## Table of density of states near the Fermi level and maximum atomic spin moment for point defects in crystals that contain iron

The table below lists the density of states near the Fermi level and maximum atomic spin moment of 16 point defects in crystals that contain iron, calculated with PBE in VASP 6.6.1. Before these calculations, all structures had been relaxed with PBEsol.

| crystal | crystal structure | defect | DOS within 0.4 eV of the Fermi level (states/eV per atom) | max. spin moment of an atom (μB) |
|---|---|---|---|---|
| TiFe2Sn | Heusler | 25% Co | 0.482 | 0.701 |
| FeSb3 | Im-3 | Bi-doped, cell of 32 atoms | 0.726 | 0.925 |
| FeGe | P6/mmm | 16.7% Si | 0.782 | 1.381 |
| HfFe2 | cubic Laves | Ta-doped, cell of 24 atoms | 0.898 | 1.774 |
| Li2Fe2AsP | P4mm | As vacancy, cell of 23 atoms | 0.517 | 1.836 |
| Fe3C | Pnma | 25% B | 0.929 | 2.009 |
| AlFe3H | Pm-3m | 25% Cd | 0.652 | 2.163 |
| YAl8Fe4 | I4/mmm | Fe-on-Al antisite (14-fold site), cell of 26 atoms | 0.624 | 2.423 |
| FeCo2 | P-3m1 | 25% Pt | 1.069 | 2.464 |
| AlFe3 | Cu3Au type | Fe-on-Al antisite, cell of 32 atoms | 0.831 | 2.478 |
| FePdPb4 | I422 | 25% Cu | 0.647 | 2.549 |
| FeCo2Ni | I-4m2 | Co vacancy (site 1 of 2), cell of 31 atoms | 1.017 | 2.643 |
| NbFeCo3Cu3 | P-4m2 | 8.33% Zn | 0.810 | 2.793 |
| FePd | R-3m | 6.25% Ni | 0.932 | 2.885 |
| Fe5Ni4Pt | P4/mmm | 20% Mn | 0.878 | 3.139 |
| NbFeO4 | Cmmm | N-doped, +2% biaxial strain in the (001) plane, cell of 24 atoms | 0.312 | 3.928 |

Of all the crystals listed, FeCo2 with 25% Pt comes out with the highest density of states near the Fermi level (1.069 states/eV per atom), while N-doped NbFeO4 has the lowest (0.312 states/eV per atom). No clear link between the density of states near the Fermi level and the maximum atomic spin moment shows up in these results.